The table holds calculated minimum direct gap, surface energy and electron affinity of 14 films that contain oxygen. Method: PBEsol. Program: VASP 6.6.1.

```
crystal           crystal structure    film  minimum direct gap (eV)  surface energy (J/m²)  electron affinity (eV)
TiO2(001)                  I4_1/amd   7.2 Å                    1.882                    1.2                     4.7
Al2In2S5O(100)                   C2   9.1 Å                    0.950                    0.5                     4.6
MgZnCdO3(11-20)                P3m1   9.3 Å                    0.725                    1.5                     4.5
GaInCu2O4(11-20)              P-3m1   7.8 Å                    0.320                    0.9                     4.3
MgZnO2(010)                    C2/m   4.5 Å                    0.215                    2.1                     4.3
LiTaO3(100)                    Cmcm  13.2 Å                    3.666                    0.2                     4.1
Al2O3(010)                     Pbcn   7.2 Å                    2.403                    2.2                     4.0
ZrO2(010)                    Pca2_1  15.2 Å                    3.467                    1.8                     3.7
Mg2CdO3(110)                 I4/mmm   4.4 Å                    2.184                    0.7                     3.3
KBrO3(11-20)                    R3m  11.8 Å                    3.999                    0.2                     2.5
Sc2TiSiO7(010)                   Cm  13.0 Å                    3.821                    1.3                     2.5
Ta2ZnO6(001)                     C2   5.8 Å                    3.891                    1.3                     2.1
Y2O3(0001)                    P-3m1  17.3 Å                    4.258                    0.9                     2.1
ZrHfO4(100)                    Pmmn   8.9 Å                    3.152                    1.6                     2.1
```

A larger minimum direct gap mostly goes with a smaller electron affinity. TiO2(001) does not follow this. Its minimum direct gap is larger than that of MgZnO2(010), 1.882 eV against 0.215 eV. Yet its electron affinity is larger: 4.7 eV against 4.3 eV. The crystals that contain magnesium number 3. Their minimum direct gap is 1.041 eV on average, against 2.892 eV for the others.